## Work function, surface energy and mean nearest-neighbour distance for films with (110) faces that contain gold

This page collects calculated work function, surface energy and mean nearest-neighbour distance for 10 films with (110) faces that contain gold. The calculations used PBE as implemented in the unnamed code.

| crystal | crystal structure | film | work function (eV) | surface energy (J/m²) | mean nearest-neighbour distance (Å) |
|---|---|---|---|---|---|
| In2Au(110) | antifluorite | 7.1 Å | 4.030 | 0.50 | 2.8767 |
| InAuSn(110) | C2/m | 10.7 Å | 4.108 | 0.51 | 2.8006 |
| ScAuSn(110) | half-Heusler | 20.7 Å | 4.036 | 1.27 | 2.7966 |
| CuAu(110) | P4/mmm | 10.3 Å | 4.817 | 1.14 | 2.6806 |
| Zn2AuPd(110) | Heusler | 6.6 Å | 4.701 | 0.90 | 2.6664 |
| CoCuAuPt(110) | Pmm2 | 6.7 Å | 5.057 | 1.30 | 2.6028 |
| CuAuPtRu(110) | Pmm2 | 4.5 Å | 5.184 | 1.37 | 2.5968 |
| CoAu(110) | P4/mmm | 7.8 Å | 4.874 | 1.30 | 2.5747 |
| TiZn2Ni2Au(110) | P4mm | 4.2 Å | 4.337 | 1.27 | 2.4827 |
| Au2PbP2(110) | Cmcm | 9.5 Å | 4.523 | 0.36 | 2.4266 |

The work function and the surface energy tend to rise together: where the work function is larger, the surface energy is usually higher. The tendency does not hold for Au2PbP2(110) and ScAuSn(110). With a work function of 4.523 eV against 4.036 eV, Au2PbP2(110) still has a surface energy of 0.36 J/m², which is lower than the 1.27 J/m² of ScAuSn(110).

The largest work function in the table belongs to CuAuPtRu(110) (5.184 eV), the smallest to In2Au(110) (4.030 eV). In2Au(110) and ScAuSn(110) are almost equal in work function, 4.030 eV and 4.036 eV, while the surface energy is 0.50 J/m² for In2Au(110) and 1.27 J/m² for ScAuSn(110). The mean work function is 5.019 eV for the 3 crystals that contain copper and 4.373 eV for all others.